Calculated band gap and ionisation energy of films that contain lead

Calculations with PBE0@PBE in GPAW gave the band gap and ionisation energy shown below for 6 films that contain lead. Structures: relaxed in advance with PBE, not with the method used for these values.

<table>
<tr><th>crystal</th><th>crystal structure</th><th>film</th><th>band gap (eV)</th><th>ionisation energy (eV)</th></tr>
<tr><td>Sr3Hg2PbCl12(11-20)</td><td>–</td><td>8 Å, Hg at the surface</td><td>4.3</td><td>7.6</td></tr>
<tr><td>Ca2PbF6(10-10)</td><td>P-3m1</td><td>10.4 Å</td><td>6.8</td><td>8.3</td></tr>
<tr><td>SnPbSe2(100)</td><td>P4/nmm</td><td>4.3 Å</td><td>2.5</td><td>5.5</td></tr>
<tr><td>Cs2PbCl6(111)</td><td>Fm-3m</td><td>18.8 Å</td><td>3.4</td><td>8.4</td></tr>
<tr><td>SnPbSeS(11-20)</td><td>R3m</td><td>4.3 Å</td><td>2.6</td><td>5.5</td></tr>
<tr><td>Pb5TeS4(100)</td><td>C2/m</td><td>12.4 Å</td><td>2.0</td><td>5.3</td></tr>
</table>

The ionisation energy is highest for Cs2PbCl6(111), at 8.4 eV, and lowest for Pb5TeS4(100), at 5.3 eV. Crystals with a higher ionisation energy mostly have a larger band gap as well. One exception is Cs2PbCl6(111) against Sr3Hg2PbCl12(11-20): Cs2PbCl6(111) has the higher ionisation energy (8.4 eV against 7.6 eV), yet its band gap is smaller (3.4 eV against 4.3 eV). With an ionisation energy of 8.3 eV for Ca2PbF6(10-10) and 8.4 eV for Cs2PbCl6(111), the two are almost equal in ionisation energy. Their band gap, at 6.8 eV and 3.4 eV, is not.